## Calculated ionisation energy, electron affinity and minimum direct gap of films that contain phosphorus

The table below lists the ionisation energy, electron affinity and minimum direct gap of 13 films that contain phosphorus, which we calculate with LDA in GPAW. The crystal structures used here are relaxed beforehand with r2SCAN.

| crystal | crystal structure | film | ionisation energy (eV) | electron affinity (eV) | minimum direct gap (eV) |
|---|---|---|---|---|---|
| Ca2PI(11-20) | R-3m | 17.2 Å | 4.085 | 2.74 | 1.376 |
| Al2GaAs2P(010) | Imm2 | 17.8 Å | 5.431 | 4.47 | 1.495 |
| Al3As2P(110) | – | 12 Å, P at the surface | 5.436 | 4.43 | 1.525 |
| OsP2(010) | Pnnm | 11.8 Å | 5.577 | 5.05 | 0.577 |
| Al2GaAsP2(010) | Imm2 | 5.9 Å | 5.634 | 5.26 | 0.555 |
| AlGa2P3(100) | C2 | 5.8 Å | 5.679 | 5.20 | 0.479 |
| AlGaInP3(010) | Cm | 5.9 Å | 5.683 | 5.09 | 0.782 |
| Al2AsP(11-20) | R3m | 7.9 Å | 5.722 | 4.48 | 1.536 |
| Al3Ga2P5(010) | Cm | 5.8 Å | 5.732 | 5.29 | 0.604 |
| GaInP2(11-20) | R3m | 4.0 Å | 5.737 | 3.93 | 1.967 |
| GaAlP2(11-20) | P3m1 | 9.6 Å | 5.787 | 4.15 | 1.757 |
| Cd2PCl(11-20) | P3m1 | 4.3 Å | 5.894 | 4.17 | 2.099 |
| AlP(11-20) | wurtzite | 11.6 Å | 5.904 | 4.09 | 1.813 |

Most crystals that have a larger minimum direct gap show a smaller electron affinity. The tendency does not hold for Cd2PCl(11-20) and Ca2PI(11-20). With 2.099 eV against 1.376 eV, Cd2PCl(11-20) has the larger minimum direct gap, yet its electron affinity (4.17 eV) is larger than that of Ca2PI(11-20) (2.74 eV).

The tendency also fails for Al3Ga2P5(010) and AlGa2P3(100). Al3Ga2P5(010) reaches a larger minimum direct gap than AlGa2P3(100), 0.604 eV against 0.479 eV, and still ends up with a larger electron affinity: 5.29 eV compared with 5.20 eV. The minimum direct gap ranges from 0.479 eV for AlGa2P3(100) to 2.099 eV for Cd2PCl(11-20).